**Data set on point defects in crystals that contain oxygen, with maximum atomic spin moment, change in volume per atom and substitution energy**

LDA calculations in VASP 6.6.1 gave the maximum atomic spin moment, change in volume per atom and substitution energy listed here for 12 point defects in crystals that contain oxygen.

```json
[
  {"crystal": "LiAlO2", "crystal structure": "R-3m", "defect": "Zn-doped, cell of 64 atoms", "max. spin moment of an atom (μB)": 0.30, "change in volume (%)": 2.91, "substitution energy (eV)": 5.95},
  {"crystal": "Ag2SiTeO6", "crystal structure": "R3", "defect": "Bi-doped, cell of 40 atoms", "max. spin moment of an atom (μB)": 0.11, "change in volume (%)": 2.91, "substitution energy (eV)": 5.89},
  {"crystal": "MgO", "crystal structure": "P4_2/mnm", "defect": "Fe-doped, cell of 32 atoms", "max. spin moment of an atom (μB)": 3.44, "change in volume (%)": 0.06, "substitution energy (eV)": 4.44},
  {"crystal": "MnCr2O4", "crystal structure": "I4_1md", "defect": "Pd-doped, cell of 28 atoms", "max. spin moment of an atom (μB)": 3.96, "change in volume (%)": 1.05, "substitution energy (eV)": 3.86},
  {"crystal": "FeH2SO5", "crystal structure": "C2/c", "defect": "N-doped, cell of 36 atoms", "max. spin moment of an atom (μB)": 3.57, "change in volume (%)": -3.11, "substitution energy (eV)": 2.36},
  {"crystal": "MgZnCd2O4", "crystal structure": "P3m1", "defect": "Cu-doped, cell of 32 atoms", "max. spin moment of an atom (μB)": 0.59, "change in volume (%)": -2.28, "substitution energy (eV)": 1.48},
  {"crystal": "Fe2SiO4", "crystal structure": "spinel", "defect": "B-doped, cell of 28 atoms", "max. spin moment of an atom (μB)": 3.57, "change in volume (%)": -3.48, "substitution energy (eV)": 1.44},
  {"crystal": "VO2", "crystal structure": "P4_2/mnm", "defect": "Cr-doped, cell of 24 atoms", "max. spin moment of an atom (μB)": 1.79, "change in volume (%)": -0.36, "substitution energy (eV)": 1.40},
  {"crystal": "LiAsO3", "crystal structure": "R-3", "defect": "Ge-doped, cell of 40 atoms", "max. spin moment of an atom (μB)": 0.08, "change in volume (%)": 0.13, "substitution energy (eV)": 0.95},
  {"crystal": "TiMnIn2O6", "crystal structure": "P-6m2", "defect": "Pb-doped, cell of 30 atoms", "max. spin moment of an atom (μB)": 3.21, "change in volume (%)": 2.20, "substitution energy (eV)": 0.55},
  {"crystal": "Sr2Cu3Cl2O4", "crystal structure": "I4/mmm", "defect": "Br-doped, cell of 33 atoms", "max. spin moment of an atom (μB)": 0.17, "change in volume (%)": 1.37, "substitution energy (eV)": 0.35},
  {"crystal": "Rb3TaO8", "crystal structure": "I-42m", "defect": "F-doped, cell of 24 atoms", "max. spin moment of an atom (μB)": 0.25, "change in volume (%)": 5.32, "substitution energy (eV)": -1.90}
]
```

Of the crystals listed, Zn-doped LiAlO2 had the highest substitution energy, 5.95 eV, and F-doped Rb3TaO8 the lowest substitution energy, -1.90 eV. In this set, maximum atomic spin moment and substitution energy appeared unrelated.